Below are the formation energy, transverse speed of sound, bulk modulus and elastic constant C33 of 9 crystals that contain hafnium. All values come from SevenNet-l3i5 calculations run in SevenNet 0.13.0.

| crystal | structure | formation energy (eV/atom) | transverse speed of sound (km/s) | bulk modulus (GPa) | C33 (GPa) |
|---|---|---|---|---|---|
| MgHfAs2 | I-42d | -0.51 | 1.41 | 55 | 67.7 |
| Hf2NiRu | Heusler | -0.60 | 1.50 | 179 | 212.7 |
| HfTiCrN3 | P3m1 | -1.27 | 2.74 | 195 | 226.1 |
| HfNbNi2 | P4/mmm | -0.28 | 1.63 | 172 | 233.3 |
| HfNbSiC | R3m | -0.71 | 3.06 | 171 | 260.3 |
| Hf3Ta3C2N | P3 | -0.76 | 2.29 | 195 | 288.6 |
| ZrHfSiGeO8 | I-4 | -2.80 | 3.60 | 220 | 307.7 |
| NaLaHf2O6 | P4/mmm | -3.26 | 3.30 | 170 | 338.5 |
| HfCrN2 | P4/mmm | -1.09 | 2.70 | 240 | 446.5 |

Crystals with a higher formation energy tend to have a lower transverse speed of sound, though not without exception. HfNbSiC is an exception to this: its formation energy is higher than that of HfCrN2 (-0.71 eV/atom against -1.09 eV/atom), yet its transverse speed of sound is higher (3.06 km/s against 2.70 km/s). The formation energy ranges from -3.26 eV/atom for NaLaHf2O6 to -0.28 eV/atom for HfNbNi2.